**Calculated band gaps of crystals of four elements**

We calculated the band gaps for 6 crystals of four elements and collected the results in the table below. The method was PBE0@PBE, and the program was GPAW. As a first step, done beforehand, the crystal structures had been relaxed with r2SCAN. The mean atomic mass in the table was not a result of the calculations. It followed directly from the chemical formula.

```
crystal             band gap (eV)  mean atomic mass (u)
KAlGeO4 (P31c)               6.47                  29.0
Mg2SiGeO6 (Cc)               6.12                  24.5
K3TaNb2O9 (Amm2)             4.56                  41.9
NaSn2BiO6 (P4mm)             3.76                  56.5
Mg2Pb2Te3Se (Fmm2)           1.88                 115.6
ZnGe2SnN4 (Cm)               1.49                  48.2
```

Next we compared the mean atomic mass with the band gap. Crystals with a higher mean atomic mass mostly had a smaller band gap, though not in every case. The trend breaks for KAlGeO4 and Mg2SiGeO6. Although the mean atomic mass of KAlGeO4 is higher (29.0 u, compared with 24.5 u for Mg2SiGeO6), the band gap of KAlGeO4 is larger (6.47 eV, compared with 6.12 eV). Of all the crystals, KAlGeO4 had the largest band gap (6.47 eV), while ZnGe2SnN4 had the smallest (1.49 eV). A calculation of this kind could not tell us whether all of these crystals can be made. Several of them exist only on paper.